### Mean nearest-neighbour distance and density for a set of crystals that contain palladium

Values of mean nearest-neighbour distance and density for 16 crystals that contain palladium are given below. They were calculated with SIESTA at the PBE level. Unlike the other columns, the mean atomic mass follows directly from the formula.

```
crystal      structure  mean nearest-neighbour distance (Å)  mean atomic mass (u)  density (g/cm³)
NiPdPt4Ge3          Pm                               2.5211                129.26           13.870
CuAuPd3Sn         P3m1                               2.7053                116.41           11.859
LiY3Hg2Pd2        R-3m                               2.8504                110.96            7.651
Pd3Sn       Cu3Au type                               2.8619                109.49           10.969
BaPd2As2        I4/mmm                               2.7892                100.00            7.519
PdRu3Ge4            Pm                               2.5147                 87.52            9.315
MnCo4Pd2Pt        Pmmm                               2.6303                 87.32           11.037
MnNi4Pd2Pt        Pmmm                               2.6065                 87.20           11.133
ZnPd            P4/mmm                               2.6764                 85.90            9.923
PdAs2             Pa-3                               2.5072                 85.42            7.394
NiPd2PtSi4          Pm                               2.4059                 72.37            8.253
LiCuPd2        Heusler                               2.6017                 70.83            8.676
CoPd3Si3Ge          Pm                               2.4062                 66.88            7.617
AlPd             P2_13                               2.5823                 66.70            7.463
LiAl2Pd        Heusler                               2.6544                 41.83            4.825
PdF4            I4_1md                               1.9149                 36.48            4.569
```

- NiPdPt4Ge3 has the highest density in the table, at 13.870 g/cm³. PdF4 has the lowest, at 4.569 g/cm³.
- The mean atomic mass and the density tend to increase together in this table.
- LiY3Hg2Pd2 and MnNi4Pd2Pt go against this tendency. LiY3Hg2Pd2 has the higher mean atomic mass of the two (110.96 u against 87.20 u). Yet its density is lower: 7.651 g/cm³ against 11.133 g/cm³.
- Density equals mean atomic mass over volume per atom. For LiY3Hg2Pd2 the mass is larger, but the volume per atom is also larger: 24.08 Å³ compared with 13.01 Å³ for MnNi4Pd2Pt. The volume wins, so LiY3Hg2Pd2 is less dense.
- Another case is BaPd2As2 compared with ZnPd. BaPd2As2 has the higher mean atomic mass of the two, 100.00 u, while ZnPd has 85.90 u. However, the density of BaPd2As2 is 7.519 g/cm³, which is lower than the value for ZnPd, 9.923 g/cm³.
- BaPd2As2 is less dense than ZnPd even though its atoms are heavier. This is because its atoms take up more room, at 22.09 Å³ per atom against 14.37 Å³.
- The mean density is 11.073 g/cm³ for crystals that contain platinum, of which there are 4. For the rest it is 8.148 g/cm³.